Each row is one of 7 crystals that contain nitrogen. The columns hold formation energy, density of states near the Fermi level and density. The values come from PBE calculations run in Quantum ESPRESSO.

| crystal | structure | formation energy (eV/atom) | DOS within 0.2 eV of the Fermi level (states/eV per atom) | density (g/cm³) |
|---|---|---|---|---|
| Hf3Ti2N5 | Immm | -1.71 | 0.39 | 10.6 |
| Ti3NbN4 | P4/mmm | -1.55 | 0.43 | 6.1 |
| TaN | P-62m | -1.18 | 0.10 | 14.1 |
| NbCrN | P4/nmm | -0.78 | 0.39 | 7.8 |
| TiAlN | I-4m2 | -0.75 | 0.69 | 4.1 |
| TaMo3N4 | P2/m | -0.56 | 0.49 | 10.6 |
| Cd2BiTe6N | P31m | 0.18 | 0.48 | 7.0 |

Crystals with a higher density of states near the Fermi level mostly have a lower density. TaMo3N4 and Ti3NbN4 run against this tendency. The density of states near the Fermi level of TaMo3N4 is higher, at 0.49 states/eV per atom against 0.43 states/eV per atom. Yet its density is higher, at 10.6 g/cm³ against 6.1 g/cm³.